For this sheet I ran PET-OMAD-S calculations in UPET on 14 crystals of two elements. The table gives the resulting density and maximum zone-centre phonon frequency without LO shift. Unlike the other columns, the mean atomic mass comes from the formula and not from any calculation.

| crystal | structure | density (g/cm³) | mean atomic mass (u) | max. phonon at Γ, no LO shift (cm⁻¹) |
|---|---|---|---|---|
| MgN2 | I4/mmm | 3.01 | 17.44 | 1488 |
| SnO2 | C222_1 | 3.74 | 50.24 | 915 |
| ZrBe12 | I4/mmm | 2.84 | 15.34 | 803 |
| Sn3N4 | P6_3/m | 5.89 | 58.88 | 755 |
| Si3C | R-3m | 2.62 | 24.07 | 639 |
| Li13Ge5 | P-3m1 | 2.86 | 25.19 | 415 |
| MoSi2 | Cmcm | 6.28 | 50.71 | 370 |
| Li3Zn | Fm-3m | 2.26 | 21.55 | 369 |
| LaBe | CsCl type | 5.57 | 73.96 | 292 |
| Ag5Pt3 | R-3m | 14.76 | 140.57 | 202 |
| ZrPd2 | I4/mmm | 10.05 | 101.35 | 179 |
| Sr2Ge | Pnma | 4.25 | 82.62 | 159 |
| RbF | rock salt | 3.93 | 52.23 | 146 |
| LaHg | CsCl type | 9.98 | 169.75 | 80 |

Crystals with a higher mean atomic mass mostly have a lower maximum zone-centre phonon frequency without LO shift. Not every pair follows this. For Sn3N4 the mean atomic mass is 58.88 u and for Li3Zn it is 21.55 u, so Sn3N4 has the higher mean atomic mass, yet the maximum zone-centre phonon frequency without LO shift of Sn3N4, 755 cm⁻¹, is higher than that of Li3Zn, 369 cm⁻¹. A further exception is Ag5Pt3 against RbF: Ag5Pt3 has the higher mean atomic mass (140.57 u versus 52.23 u), but its maximum zone-centre phonon frequency without LO shift is higher, at 202 cm⁻¹ compared with 146 cm⁻¹. Among these crystals, the maximum zone-centre phonon frequency without LO shift of MgN2 is highest, at 1488 cm⁻¹, while that of LaHg is lowest, at 80 cm⁻¹.